Comparison of crystals of space group R-3m by Drude plasma energy and electron–phonon coupling constant

The table lists the Drude plasma energy and electron–phonon coupling constant of 8 crystals of space group R-3m, calculated with r2SCAN in the unnamed code.

| crystal | Drude plasma energy (eV) | electron–phonon coupling λ |
|---|---|---|
| Li | 6.768 | 0.369 |
| TiVC2 | 4.868 | 0.580 |
| Pd | 6.112 | 0.515 |
| Zr3C2 | 3.172 | 0.200 |
| NiIr | 7.781 | 0.444 |
| TiNbC2 | 5.926 | 0.585 |
| PdIrO2 | 3.059 | 0.167 |
| TiTaC2 | 6.329 | 0.542 |

The smallest electron–phonon coupling constant, 0.167, belongs to PdIrO2, and the largest, 0.585, to TiNbC2. No consistent trend links the Drude plasma energy to the electron–phonon coupling constant here. A mean electron–phonon coupling constant of 0.569 is found for the 3 crystals that contain titanium, compared with 0.339 for all others.